This table covers 8 crystals that contain nitrogen and gives electron mean free path at 300 K, electron–phonon coupling constant, mean nearest-neighbour distance and phonon-limited resistivity at 300 K for each. The values come from PBEsol calculations run in the unnamed plane-wave code.

| crystal | structure | electron mean free path at 300 K (nm) | electron–phonon coupling λ | mean nearest-neighbour distance (Å) | resistivity from phonons at 300 K (μΩ cm) |
|---|---|---|---|---|---|
| Hf2CN | Pnnm | 4.97 | 0.5 | 2.2678 | 33 |
| ScZrN2 | R-3m | 9.21 | 0.4 | 2.2533 | 11 |
| TaNb4CN4 | P3m1 | 9.90 | 0.2 | 2.2082 | 21 |
| Nb3VN4 | P-6m2 | 10.04 | 0.2 | 2.1656 | 21 |
| TiNbMo2N4 | P3m1 | 3.07 | 0.6 | 2.1389 | 43 |
| TaN | P-62m | 33.49 | 0.1 | 2.0759 | 11 |
| TaMoN2 | P-6 | 2.40 | 0.7 | 2.0523 | 64 |
| Ti2CN | P-6m2 | 7.92 | 0.5 | 2.0334 | 18 |

The electron–phonon coupling constant does not follow the mean nearest-neighbour distance in any clear way.